**Lattice parameter a and elastic constant C33 of crystals of space group I-4m2 that contain phosphorus**

Each of the 9 crystals of space group I-4m2 that contain phosphorus in the table was calculated with r2SCAN in VASP, and the columns give the lattice parameter a and elastic constant C33 that came out.

| crystal | a (Å) | C33 (GPa) |
|---|---|---|
| GaIn2AsP2 | 4.1029 | 106.7 |
| Ga2InP3 | 3.9492 | 128.3 |
| GaIn2Sb2P | 4.3782 | 83.1 |
| Ga2BAsP2 | 3.6535 | 186.1 |
| GaB2PN2 | 2.9903 | 431.1 |
| GaIn2Bi2P | 4.4650 | 68.6 |
| Al4GaAs3P2 | 3.9544 | 126.7 |
| AlIn2P3 | 4.0671 | 108.6 |
| In3AsP2 | 4.2251 | 93.1 |

If you list the crystals by lattice parameter a, the elastic constant C33 comes out in exactly the reverse order, for every crystal. The mean elastic constant C33 is 98.1 GPa among the 6 crystals that contain indium and 248.0 GPa among the rest. In the elastic constant C33 column the two ends are GaB2PN2 and GaIn2Bi2P: GaB2PN2 has the highest elastic constant C33 with 431.1 GPa, and GaIn2Bi2P the lowest elastic constant C33 with 68.6 GPa.